### Crystals that contain hafnium, with calculated density of states near the Fermi level and Fermi velocity

Calculations with LDA in ABINIT 10.8.3 gave the density of states near the Fermi level and Fermi velocity of 6 crystals that contain hafnium, which are collected in the table. The crystal structures had been relaxed beforehand with a different method, PBE. The column for mean atomic mass is obtained from the formula of each crystal and not from the calculations.

```
crystal            DOS within 0.2 eV of the Fermi level (states/eV per atom)  mean Fermi velocity (×10⁵ m/s)  mean atomic mass (u)
HfN (WC type)                                                          0.782                           3.379                    96
HfNbN2 (P-6m2)                                                         0.345                           4.571                    75
Hf2Au (I4/mmm)                                                         0.376                           4.784                   185
HfSi (Cmmm)                                                            0.473                           4.902                   103
HfN (zinc blende)                                                      0.332                           7.235                    96
HfN (rock salt)                                                        0.312                          10.736                    96
```

- Among these crystals the density of states near the Fermi level is highest for HfN (WC type) (0.782 states/eV per atom) and lowest for HfN (rock salt) (0.312 states/eV per atom).
- A higher Fermi velocity mostly goes together with a lower density of states near the Fermi level in this table.
- Compared with HfNbN2, HfSi has a higher Fermi velocity, 4.902 ×10⁵ m/s against 4.571 ×10⁵ m/s. Its density of states near the Fermi level, however, is higher: 0.473 states/eV per atom against 0.345 states/eV per atom.